# Electron affinity, minimum direct gap and ionisation energy for a set of films that contain silver

This table covers 8 films that contain silver. The columns give electron affinity, minimum direct gap and ionisation energy, calculated with LAK using VASP. All structures come from an earlier relaxation with PBE.

| crystal | crystal structure | film | electron affinity (eV) | minimum direct gap (eV) | ionisation energy (eV) |
|---|---|---|---|---|---|
| NaAgCl2(110) | – | 8 Å, Ag at the surface | 4.16 | 3.0 | 6.93 |
| Li4AgCl5(100) | I4/mmm | 7.5 Å | 2.91 | 3.7 | 6.63 |
| Ag2SO4(001) | Fddd | 15.3 Å | 4.75 | 1.7 | 6.42 |
| InAgSe2(110) | I-42d | 4.4 Å | 3.89 | 2.3 | 6.13 |
| Ag2CO3(001) | P2_1/m | 5.0 Å | 4.26 | 2.1 | 6.08 |
| Ag2O(111) | Pn-3m | 5.6 Å | 4.70 | 0.8 | 5.54 |
| K2TaAgS4(010) | Fddd | 13.5 Å | 2.98 | 2.3 | 5.29 |
| CuAgS(010) | Cmcm | 6.8 Å | 4.05 | 1.6 | 5.04 |

The electron affinity and the minimum direct gap tend to move in opposite directions. Ag2CO3(001) and CuAgS(010) go against the tendency. The electron affinity is larger for Ag2CO3(001), at 4.26 eV against 4.05 eV. Its minimum direct gap is still larger, at 2.1 eV against 1.6 eV. The mean minimum direct gap is 1.5 eV among the 3 crystals that contain oxygen. It is 2.6 eV among the others. The largest minimum direct gap belongs to Li4AgCl5(100). The smallest belongs to Ag2O(111).